Crystals that contain magnesium: bulk modulus and Young's modulus

This table gives calculated values of bulk modulus and Young's modulus for 20 crystals that contain magnesium. The calculations were done with PET-OMAD-S in UPET. The mean atomic mass is fixed by the formula alone, so it does not depend on the calculations.

| crystal | bulk modulus (GPa) | mean atomic mass (u) | Young's modulus (GPa) |
|---|---|---|---|
| Mg2Be4PN3 (Cm) | 129.88 | 15.77 | 204.22 |
| Li3MgAl4 (P-4m2) | 46.09 | 19.13 | 47.56 |
| MgSO4 (Cmcm) | 69.81 | 20.06 | 124.73 |
| MgO (P6_3/mmc) | 128.45 | 20.15 | 150.31 |
| MgO (P4_2/mnm) | 108.10 | 20.15 | 92.00 |
| Mg2ZnSi3N6 (P31m) | 163.82 | 23.52 | 225.05 |
| MgAl4 (C2/m) | 71.25 | 26.45 | 84.47 |
| Mg4Si2GeSnN8 (P1) | 152.62 | 28.55 | 212.67 |
| LiMgAs (Pnma) | 45.54 | 35.39 | 79.62 |
| MgGa2GeN4 (I-4) | 167.47 | 36.55 | 233.94 |
| MgSc4ZnS8 (F-43m) | 75.49 | 37.57 | 79.38 |
| Mg6AsP2Br3 (R32) | 44.38 | 43.53 | 41.31 |
| MgCu2 (cubic Laves) | 94.66 | 50.47 | 114.73 |
| MgZnSe2 (R3m) | 52.63 | 61.91 | 50.59 |
| Ba2Mg4SbAs3 (Cm) | 42.57 | 71.84 | 71.77 |
| MgCd7Si4 (P-43m) | 62.85 | 76.96 | 49.36 |
| MgCd2Te2S (I-4m2) | 43.32 | 89.40 | 34.31 |
| MgZn3Hg2Se6 (Cm) | 54.23 | 91.29 | 46.36 |
| Mg2ZnHgTe3Se (Pm) | 40.49 | 97.04 | 36.43 |
| MgCdTe2 (P3m1) | 37.33 | 97.98 | 32.52 |

The highest Young's modulus in this table is that of MgGa2GeN4, 233.94 GPa, while the lowest is that of MgCdTe2, 32.52 GPa. The Young's modulus and the bulk modulus tend to rise together in this table, although not without exception. Not every pair follows this. The bulk modulus of LiMgAs (45.54 GPa) is lower than that of MgCd7Si4 (62.85 GPa), even though LiMgAs has a higher Young's modulus, 79.62 GPa against 49.36 GPa. The 4 crystals that contain nitrogen have a mean Young's modulus of 218.97 GPa, while the rest have a mean of 70.97 GPa.